### Computed mean nearest-neighbour distance and density of crystals of space group P-3m1 that contain oxygen

The table below holds calculated values of mean nearest-neighbour distance and density for 8 crystals of space group P-3m1 that contain oxygen. All of them come from PET-OMAD-S runs in UPET 0.3.1.

| crystal | mean nearest-neighbour distance (Å) | density (g/cm³) |
|---|---|---|
| Ba3Nb2ZnO9 | 2.158 | 6.584 |
| MgHfIn2O6 | 2.090 | 6.962 |
| YGa2InO6 | 1.994 | 6.110 |
| LaScAl2O6 | 1.937 | 4.711 |
| Al2GaInO6 | 1.917 | 5.410 |
| WMo2O9 | 1.897 | 5.257 |
| HfSiO4 | 1.739 | 3.362 |
| TiSiO4 | 1.689 | 1.916 |

The table shows a tendency for the mean nearest-neighbour distance to increase with the density. Compare MgHfIn2O6 with Ba3Nb2ZnO9: MgHfIn2O6 has the higher density (6.962 g/cm³ versus 6.584 g/cm³) but the smaller mean nearest-neighbour distance (2.090 Å versus 2.158 Å). The density ranges from 1.916 g/cm³ for TiSiO4 to 6.962 g/cm³ for MgHfIn2O6. We split the table: the 3 crystals that contain indium average 6.161 g/cm³ in density, the others 4.366 g/cm³.